Calculations with MACE-MPA-0 in MACE gave the minimum optical phonon frequency, maximum zone-centre phonon frequency without LO shift and mean nearest-neighbour distance shown here for 16 crystals that contain silicon.

| crystal | structure | min. optical phonon at Γ (cm⁻¹) | max. phonon at Γ, no LO shift (cm⁻¹) | mean nearest-neighbour distance (Å) |
|---|---|---|---|---|
| SiGe2SnO8 | P3 | -78 | 1063.9 | 1.7144 |
| TiSi2SnO8 | Pm | 118 | 863.0 | 1.8596 |
| Si7PbC8 | P3m1 | 58 | 851.8 | 1.9275 |
| NbSi4C5 | P3m1 | 90 | 822.8 | 1.9247 |
| SiGe2SnO8 | Pm | 140 | 820.6 | 1.8802 |
| ZrSi4C5 | R3m | 51 | 812.0 | 1.9298 |
| Si4SnC5 | I-4 | 203 | 775.7 | 1.9281 |
| Mg4SiSnO8 | P2/m | 119 | 772.5 | 1.9591 |
| Si4GeC3 | P-43m | 181 | 585.8 | 1.9982 |
| LiPtSi | half-Heusler | 239 | 424.3 | 2.4762 |
| CoPtRu6Si8 | Pm | 75 | 404.9 | 2.4089 |
| TiSi | Pnma | 137 | 402.2 | 2.4559 |
| SiGe5 | P-62m | 77 | 391.6 | 2.4343 |
| Ni4Ru4Si5Ge3 | Pm | 85 | 368.1 | 2.3862 |
| TaNbSi2 | R-3m | 125 | 352.8 | 2.5434 |
| SiGe5 | P3m1 | 65 | 345.8 | 2.4407 |

A higher maximum zone-centre phonon frequency without LO shift mostly goes with a smaller mean nearest-neighbour distance in this set. Against the trend, LiPtSi, although its maximum zone-centre phonon frequency without LO shift (424.3 cm⁻¹) is higher than that of Ni4Ru4Si5Ge3 (368.1 cm⁻¹), has a mean nearest-neighbour distance of 2.4762 Å, which is larger than the 2.3862 Å of Ni4Ru4Si5Ge3. SiGe2SnO8 (P3) has the smallest mean nearest-neighbour distance in the table, at 1.7144 Å. The largest mean nearest-neighbour distance, 2.5434 Å, is found for TaNbSi2. Negative phonon frequencies in the table correspond to imaginary modes, and these indicate instability of the structure in this form. Some of these crystals exist only on paper, and calculations of this kind do not show which of them can be made.